**Densities of crystals of two elements**

Calculations with PBEsol in the unnamed code give the densities of the 17 crystals of two elements listed here. The mean atomic mass in the table is not a result of the calculations but follows directly from the chemical formula.

| crystal | mean atomic mass (u) | density (g/cm³) |
|---|---|---|
| Al2Cu (Fm-3m) | 39.2 | 4.2 |
| LaF2 (P1) | 59.0 | 5.2 |
| TiSe2 (CdI2 type) | 68.6 | 5.5 |
| RbZn (Fd-3m) | 75.4 | 3.7 |
| Ge7Sn (P-43m) | 78.4 | 5.4 |
| Sr3Zn (Cu3Au type) | 82.1 | 3.5 |
| ZrSe2 (CdI2 type) | 83.1 | 6.1 |
| Nb3Ga (Pm-3n) | 87.1 | 8.6 |
| Cd3Ge2 (P-6m2) | 96.5 | 7.2 |
| Cu3Au (Cu3Au type) | 96.9 | 12.6 |
| TaSi (CsCl type) | 104.5 | 11.4 |
| IrS (rock salt) | 112.1 | 12.8 |
| LaIn (CsCl type) | 126.9 | 7.1 |
| TaTe (Imm2) | 154.3 | 8.5 |
| Bi2Te3 (R-3m) | 160.2 | 7.9 |
| Pb2Se (Pn-3m) | 164.5 | 6.2 |
| AuW (zinc blende) | 190.4 | 13.3 |

- As a rule, the crystals with the higher mean atomic mass are also those whose density is higher.
- One counterexample is Pb2Se, whose mean atomic mass of 164.5 u is higher than that of Cu3Au (96.9 u), although its density, 6.2 g/cm³, is lower than the 12.6 g/cm³ of Cu3Au.
- Although its atoms are heavier, Pb2Se is the less dense of the two because they take up more room, with a volume per atom of 43.8 Å³ against 12.8 Å³ for Cu3Au. Density is the mean atomic mass divided by the volume per atom, so the extra volume accounts for the result.